The values below are calculated, not measured. They give the mean nearest-neighbour distance and band gap of 16 crystals of space group Fm-3m that contain aluminium, from r2SCAN runs in VASP 6.6.1.

```
crystal     mean nearest-neighbour distance (Å)  band gap (eV)
Mg2NbAlO6                                 2.015            2.4
Ca2NbAlO6                                 2.050            3.5
Sr2AlSbO6                                 2.087            3.0
Sr2NbAlO6                                 2.087            3.5
TaAlSn2O6                                 2.091            2.2
Ba2NbAlO6                                 2.146            3.5
Ba2TaAlO6                                 2.147            4.1
Nb6AlSnC2                                 2.338            0.0
AlFe3                                     2.503            0.0
Ba2AlOsS6                                 2.574            0.0
Y6AlGaC2                                  2.638            0.0
La2AlFeSe6                                2.657            0.0
AlMo3                                     2.711            0.0
AlAg3                                     2.789            0.0
Al7Ga                                     2.826            0.0
ScZrAl6                                   2.888            0.0
```

In most cases, a crystal with a larger band gap has a smaller mean nearest-neighbour distance. This is a tendency, not a law. Among the departures from this tendency is Ba2TaAlO6. Its band gap of 4.1 eV exceeds the 2.4 eV of Mg2NbAlO6, whereas its mean nearest-neighbour distance (2.147 Å) is larger than the 2.015 Å found for Mg2NbAlO6. Of all crystals here, ScZrAl6 has the largest mean nearest-neighbour distance. Its value is 2.888 Å. The smallest mean nearest-neighbour distance belongs to Mg2NbAlO6, with 2.015 Å. The mean nearest-neighbour distance increases steadily along Mg2NbAlO6 2.015 Å, Ca2NbAlO6 2.050 Å, Sr2NbAlO6 2.087 Å, Ba2NbAlO6 2.146 Å. Here one element goes down a group of the periodic table. Not every crystal here may be possible to make. Calculations of this kind cannot tell, and some are known only on paper.